Mean nearest-neighbour distance and Fermi velocity of crystals of two elements

Values of mean nearest-neighbour distance and Fermi velocity were computed with HSE06 in the unnamed plane-wave code for 10 crystals of two elements. They are listed below.

| crystal | structure | mean nearest-neighbour distance (Å) | mean Fermi velocity (×10⁵ m/s) |
|---|---|---|---|
| Au3Pt | I4/mmm | 2.8546 | 11.499 |
| Ti3In | P4/mmm | 2.8337 | 3.919 |
| Nb3W | Fm-3m | 2.8146 | 6.844 |
| TiAl | P4/mmm | 2.8127 | 5.437 |
| Nb3Ru | Fm-3m | 2.7708 | 5.736 |
| PdPt3 | I4/mmm | 2.7498 | 3.716 |
| PtRh3 | I4/mmm | 2.6961 | 5.507 |
| NiSn | NiAs type | 2.5703 | 9.612 |
| AlNi | CsCl type | 2.4802 | 9.603 |
| Hf2N | CdI2 type | 2.2586 | 4.140 |

The largest mean nearest-neighbour distance in the table is that of Au3Pt, 2.8546 Å, and the smallest is that of Hf2N, 2.2586 Å. No clear relation between the Fermi velocity and the mean nearest-neighbour distance can be seen in this table.